### Net spin moment per atom and density of states near the Fermi level across crystals that contain boron

Each row holds one of 11 crystals that contain boron, with its net spin moment per atom and density of states near the Fermi level as calculated by r2SCAN+rVV10 in VASP. Before these calculations, we relax all crystal structures with PBE.

| crystal | net moment per atom (μB) | DOS within 0.2 eV of the Fermi level (states/eV per atom) |
|---|---|---|
| Fe2CoNiB2 (Fmm2) | 1.042 | 0.6 |
| FeCoB2 (Amm2) | 0.277 | 0.5 |
| Fe3NiB4 (Cm) | 0.606 | 0.5 |
| FeCoMo4B4 (P4/m) | 0.345 | 0.5 |
| VGe2B (R3m) | 0.919 | 0.5 |
| YFe2B2 (I4/mmm) | 0.380 | 0.5 |
| MgFe2B2 (I4/mmm) | 0.569 | 0.4 |
| CrMoB4 (Immm) | 0.364 | 0.4 |
| MnCoB2 (Pmn2_1) | 0.541 | 0.4 |
| CrMoB4 (P6/mmm) | 0.367 | 0.3 |
| FeBC (P6_3mc) | 0.982 | 0.2 |

The net spin moment per atom ranges from 0.277 μB for FeCoB2 to 1.042 μB for Fe2CoNiB2. We see no clear link between the density of states near the Fermi level and the net spin moment per atom across this table. The mean net spin moment per atom is 0.359 μB among the 3 crystals that contain molybdenum and 0.664 μB among the others.